Crystals that contain ruthenium: density, mean nearest-neighbour distance and formation energy

This table holds calculated values of the density, mean nearest-neighbour distance and formation energy for 11 crystals that contain ruthenium. The calculations were done in VASP 6.6.1 at the PBEsol level.

<table>
<tr><th>crystal</th><th>structure</th><th>density (g/cm³)</th><th>mean nearest-neighbour distance (Å)</th><th>formation energy (eV/atom)</th></tr>
<tr><td>TiV2RuO8</td><td>C222</td><td>4.8</td><td>1.91</td><td>−2.1937</td></tr>
<tr><td>CoRu3Si8</td><td>Pmmm</td><td>5.8</td><td>2.37</td><td>−0.4220</td></tr>
<tr><td>SrCaRuSnO6</td><td>P4mm</td><td>5.8</td><td>2.10</td><td>−2.0186</td></tr>
<tr><td>Co2IrRuSi8</td><td>Cmmm</td><td>6.4</td><td>2.32</td><td>−0.5079</td></tr>
<tr><td>TiRuWMoO8</td><td>Pm</td><td>7.2</td><td>1.93</td><td>−2.0817</td></tr>
<tr><td>TiRuMo2N4</td><td>P3m1</td><td>8.5</td><td>2.10</td><td>−0.6587</td></tr>
<tr><td>CoNi2RhRu</td><td>Cm</td><td>10.9</td><td>2.50</td><td>0.0808</td></tr>
<tr><td>Ti2TaRu3</td><td>Cmmm</td><td>11.0</td><td>2.66</td><td>−0.6117</td></tr>
<tr><td>Ti2Ta2AlRu5</td><td>Amm2</td><td>11.3</td><td>2.63</td><td>−0.6193</td></tr>
<tr><td>AlAgPtRu</td><td>P-43m</td><td>12.2</td><td>2.66</td><td>−0.1441</td></tr>
<tr><td>RuW</td><td>R-3m</td><td>16.2</td><td>2.74</td><td>0.1565</td></tr>
</table>

There is a general tendency for the mean nearest-neighbour distance to be larger in crystals whose formation energy is higher. Not every pair follows this. Although CoNi2RhRu has a higher formation energy than Ti2TaRu3 (0.0808 eV/atom against −0.6117 eV/atom), its mean nearest-neighbour distance is smaller (2.50 Å against 2.66 Å).

The formation energy ranges from −2.1937 eV/atom for TiV2RuO8 up to 0.1565 eV/atom for RuW. Averaged over the 3 crystals that contain oxygen, the formation energy is −2.0980 eV/atom, compared with −0.3408 eV/atom for the remaining crystals.